# Lattice parameter c, effective hole mass and c-axis lattice thermal conductivity at 300 K for a set of crystals with the wurtzite structure

Calculations with PBEsol in GPAW 26.7.0 were carried out for 9 crystals with the wurtzite structure. The table gives the resulting lattice parameter c, effective hole mass and c-axis lattice thermal conductivity at 300 K.

\begin{tabular}{lrrr}
\hline
crystal & c (Å) & hole mass (mₑ) & c-axis lattice thermal conductivity at 300 K (W/(m K)) \\
\hline
MgS & 6.42 & 0.7 & 31 \\
GeC & 5.31 & 0.5 & 241 \\
ZnS & 6.21 & 0.4 & 42 \\
ZnO & 5.22 & 0.4 & 55 \\
BeTe & 6.53 & 0.3 & 65 \\
ZnSe & 6.53 & 0.3 & 16 \\
ZnTe & 7.03 & 0.2 & 18 \\
CdSe & 7.01 & 0.2 & 8 \\
InP & 6.80 & 0.1 & 55 \\
\hline
\end{tabular}

On the whole, the lattice parameter c is smaller where the effective hole mass is larger, though the tendency is not strict. MgS and ZnO run against this tendency. MgS has the larger effective hole mass of the two (0.7 mₑ against 0.4 mₑ), yet its lattice parameter c is larger (6.42 Å against 5.22 Å). Of the crystals in the table, MgS has the largest effective hole mass (0.7 mₑ) and InP the smallest (0.1 mₑ).